## On the volume per atom and density of states near the Fermi level of crystals of space group R3m

The table lists the volume per atom and density of states near the Fermi level of 10 crystals of space group R3m, calculated with PBEsol in the unnamed code. Calculations of this kind do not show whether all of these crystals can be made, and some of them exist only on paper.

\begin{tabular}{lrr}
\hline
crystal & volume per atom (Å³) & DOS within 0.2 eV of the Fermi level (states/eV per atom) \\
\hline
TaGeC2 & 13.072 & 0.3 \\
GeSn5C4 & 17.956 & 0.2 \\
ZrNbSn2O6 & 13.986 & 0.4 \\
VWCS & 11.913 & 0.7 \\
Si7Pb & 21.957 & 0.2 \\
SiSn2Pb & 32.305 & 0.1 \\
TiWPC & 12.448 & 0.5 \\
CaMgSi2Ge2 & 20.968 & 0.2 \\
In2CuAu2Sb & 21.846 & 0.4 \\
ZrTiVC2 & 12.231 & 0.6 \\
\hline
\end{tabular}

The largest volume per atom in the table belongs to SiSn2Pb, the smallest volume per atom to VWCS. As a tendency, the volume per atom is smaller in those crystals whose density of states near the Fermi level is higher. Compare In2CuAu2Sb and GeSn5C4: the first has the higher density of states near the Fermi level, 0.4 states/eV per atom against 0.2 states/eV per atom, but its volume per atom is larger, 21.846 Å³ against 17.956 Å³. Averaged over the 3 crystals that contain silicon, the volume per atom is 25.077 Å³. Over the remaining crystals it is 14.779 Å³.